The following table reports calculated elastic constant C11, band gap and mean nearest-neighbour distance for 14 crystals of space group P3m1 that contain sulfur. The calculations were made with PBEsol, and VASP was used throughout.

```
crystal     C11 (GPa)  band gap (eV)  mean nearest-neighbour distance (Å)
Zn3BeS4        130.76            2.6                               2.2356
Zn2BeSe2S      117.07            1.9                               2.2975
MgCd2S3         90.44            1.5                               2.4841
Be3HgSe2S2     119.62            1.4                               2.1786
ZnSiCS         259.23            1.3                               2.0319
Mg3Cd3Se5S      72.81            1.2                               2.5623
AgGaS2         116.75            0.7                               2.4249
Pb3TeSeS        90.17            0.3                               3.0368
Cd3HgSeS3       81.75            0.3                               2.5456
Cd6TeSe3S2      71.91            0.0                               2.5964
Sn3TeSeS        95.67            0.0                               2.9554
Cd3HgTe2S2      67.81            0.0                               2.6082
Cd3Hg3SeS5      81.61            0.0                               2.5459
Cd4TeS3         75.68            0.0                               2.5583
```

Taken as a whole, the table shows a smaller mean nearest-neighbour distance for crystals whose elastic constant C11 is higher. The tendency does not hold for Pb3TeSeS and Mg3Cd3Se5S. With an elastic constant C11 of 90.17 GPa, Pb3TeSeS lies above Mg3Cd3Se5S at 72.81 GPa, yet the mean nearest-neighbour distance of Pb3TeSeS is larger, with 3.0368 Å against 2.5623 Å. Another departure concerns Sn3TeSeS and Cd3Hg3SeS5. Although Sn3TeSeS possesses the higher elastic constant C11 of the two, 95.67 GPa as opposed to 81.61 GPa, its mean nearest-neighbour distance of 2.9554 Å is larger than that of Cd3Hg3SeS5, which is 2.5459 Å. With respect to elastic constant C11, MgCd2S3 and Pb3TeSeS are almost alike, at 90.44 GPa and 90.17 GPa. With respect to mean nearest-neighbour distance, they are not: 2.4841 Å against 3.0368 Å.

With PBEsol, calculated band gaps generally fall below those found by measurement. It should be borne in mind that such calculations do not establish whether all these crystals can be made. Some of them are purely hypothetical.